For this table we took 15 crystals that contain calcium and ran PBE+D3 calculations in Quantum ESPRESSO to get their density, mean nearest-neighbour distance and band gap. The mean atomic mass in the table was not a calculated result. It followed directly from the formula.

```
crystal   structure  density (g/cm³)  mean nearest-neighbour distance (Å)  band gap (eV)  mean atomic mass (u)
Ca3BiN        Pm-3m            4.972                               2.6301            0.3                  68.6
CaCd2P2       P-3m1            4.948                               2.6809            0.9                  65.4
CaCuO2       P4/mmm            4.814                               2.0672            0.0                  33.9
CaTe      rock salt            4.382                               3.1673            1.4                  83.8
CaLa         P4/mmm            3.945                               3.6408            0.0                  89.5
CaCdC2O6        R-3            3.720                               1.5062            3.5                  27.3
Ca3AsN        Pm-3m            3.307                               2.5545            0.7                  41.8
RbCaInP2      P-4m2            2.993                               2.8655            0.9                  60.5
CaSiO3         R-3c            2.764                               1.7417            3.7                  23.2
Ca2SiCO6        R32            2.703                               1.6155            3.9                  21.6
Ca3PN         Pm-3m            2.683                               2.5319            0.8                  33.0
CaCO3          R-3c            2.666                               1.5109            5.1                  20.0
CaS       rock salt            2.632                               2.8338            2.3                  36.1
K2CaC2O6       R-3m            2.550                               1.6724            4.5                  21.7
Ca3PCl3       Pm-3m            2.361                               2.8293            1.8                  36.8
```

- As a tendency rather than a strict rule, the crystals with the higher mean atomic masses also had the larger mean nearest-neighbour distances.
- Ca3BiN and CaS were among the cases that broke the trend. With 68.6 u, Ca3BiN had a mean atomic mass that was higher than the 36.1 u of CaS, and still its mean nearest-neighbour distance of 2.6301 Å was smaller than the 2.8338 Å of CaS.
- We saw the same thing again with CaCdC2O6 and Ca2SiCO6. Of the two, CaCdC2O6 had the higher mean atomic mass (27.3 u versus 21.6 u), and still it had the smaller mean nearest-neighbour distance, 1.5062 Å versus 1.6155 Å.

Band gaps from PBE+D3 tend to be smaller than the measured ones. We should keep in mind that calculations of this kind do not settle whether all of these crystals can be made. Some are known only on paper.